**Table of gap between filled and empty levels, maximum atomic spin moment, change in volume per atom and distance to the site's neighbours for point defects in crystals that contain rubidium**

The table lists 9 point defects in crystals that contain rubidium together with their gap between filled and empty levels, maximum atomic spin moment, change in volume per atom and distance to the site's neighbours, as calculated with PBEsol in Quantum ESPRESSO.

```
crystal      crystal structure                      defect  gap between filled and empty levels (eV)  max. spin moment of an atom (μB)  change in volume (%)  mean distance to neighbours (Å)
Rb2Te             antifluorite   P-doped, cell of 24 atoms                                       0.0                              0.68                  -1.8                           3.5421
RbF                  rock salt   O-doped, cell of 32 atoms                                       0.0                              0.92                   0.4                           2.8376
RbAuO                   I4/mmm                     8.33% F                                       0.3                              0.14                   0.9                           2.5950
Rb2MgF4                 I4/mmm  Au-doped, cell of 35 atoms                                       0.6                              0.51                   4.7                           2.2438
Rb2Al2As2O7               Imm2                     14.3% N                                       0.5                              0.56                   2.3                           1.8493
RbCuO                   I4/mmm                     8.33% N                                       0.4                              0.32                   0.9                           1.7828
Rb2SiF6                  Fm-3m   O-doped, cell of 36 atoms                                       0.0                              0.66                   0.5                           1.7296
Rb2NiF6                  Fm-3m                     4.17% O                                       0.0                              0.63                   0.4                           1.7260
RbSO2F                  P2_1/m                     12.5% H                                       0.8                              0.19                  -0.8                           1.3894
```

- As a rough rule here, the larger the gap between filled and empty levels, the smaller the maximum atomic spin moment.
- Compare Au-doped Rb2MgF4 with RbAuO with 8.33% F. The gap between filled and empty levels is larger for Au-doped Rb2MgF4 (0.6 eV against 0.3 eV), but the maximum atomic spin moment of Au-doped Rb2MgF4 is larger (0.51 μB against 0.14 μB).
- Splitting the table, we find a mean gap between filled and empty levels of 0.5 eV for the 4 crystals that contain oxygen and 0.1 eV for the others.